The table below lists the calculated Young's modulus, density, Debye temperature and bulk modulus of 12 crystals of space group C2/m, obtained with MACE-MPA-0 in MACE.

| crystal | Young's modulus (GPa) | density (g/cm³) | elastic Debye temperature (K) | bulk modulus (GPa) |
|---|---|---|---|---|
| Zr3Ti2N5 | 322.2 | 6.5 | 651.75 | 247.62 |
| Hf5NbN6 | 310.8 | 12.8 | 447.91 | 278.12 |
| CoNiRu | 275.3 | 10.0 | 471.05 | 227.85 |
| ScAlIn2N4 | 265.6 | 6.4 | 592.15 | 186.71 |
| IrRu3O8 | 211.9 | 7.8 | 475.81 | 239.22 |
| CuRu | 194.5 | 10.5 | 374.14 | 194.42 |
| Al2Ga2SnO8 | 186.2 | 4.9 | 564.83 | 152.88 |
| MgZnCdO3 | 140.1 | 6.2 | 435.36 | 140.48 |
| ZnGeO3 | 125.4 | 5.6 | 433.57 | 136.32 |
| Al4NiCu | 85.5 | 4.6 | 363.83 | 114.39 |
| Li2ScSbS4 | 68.2 | 3.3 | 351.34 | 49.60 |
| ZrWSn2S8 | 59.0 | 4.6 | 263.61 | 38.01 |

If the rows are compared pairwise, the one with the higher Debye temperature usually also has the higher Young's modulus. Against the tendency, Al2Ga2SnO8 combines a higher Debye temperature than Hf5NbN6 (564.83 K against 447.91 K) with a Young's modulus that is lower (186.2 GPa against 310.8 GPa). MgZnCdO3 and CuRu do not follow the tendency either. Here MgZnCdO3 has the higher Debye temperature, at 435.36 K against 374.14 K for CuRu, while its Young's modulus is lower, with 140.1 GPa against 194.5 GPa. Reading down the column, Zr3Ti2N5 has the highest Debye temperature, 651.75 K, and ZrWSn2S8 the lowest, 263.61 K. Averaged over the 3 crystals that contain nitrogen, the Debye temperature comes to 563.94 K, compared with 414.84 K for the rest. Whether every one of these crystals can actually be made is not shown by such calculations. Some exist only on paper.